# Crystals of space group Pmm2: formation energy and density of states near the Fermi level

We ran r2SCAN calculations in GPAW for 11 crystals of space group Pmm2. The table shows the resulting formation energy and density of states near the Fermi level.

\begin{tabular}{lrr}
\hline
crystal & formation energy (eV/atom) & DOS within 0.2 eV of the Fermi level (states/eV per atom) \\
\hline
Ga2In2Te3Se & -0.33 & 0.4 \\
AgPtW2 & 0.27 & 0.5 \\
In3Cu4Sn & 0.02 & 0.3 \\
TiTa2VSi4 & -0.32 & 0.4 \\
In3Ag3Sn2 & 0.10 & 0.3 \\
Nb4AsP3 & -1.03 & 0.1 \\
CoNiAsP & -0.31 & 0.6 \\
TiAl3 & -0.27 & 0.6 \\
ZrTiSiGe & -0.52 & 0.4 \\
TiWGe2 & -0.11 & 0.4 \\
HgPbTeS & -0.30 & 0.0 \\
\hline
\end{tabular}

In this set, the formation energy does not follow the density of states near the Fermi level in any clear way. The highest formation energy is found for AgPtW2 (0.27 eV/atom), the lowest formation energy for Nb4AsP3 (-1.03 eV/atom).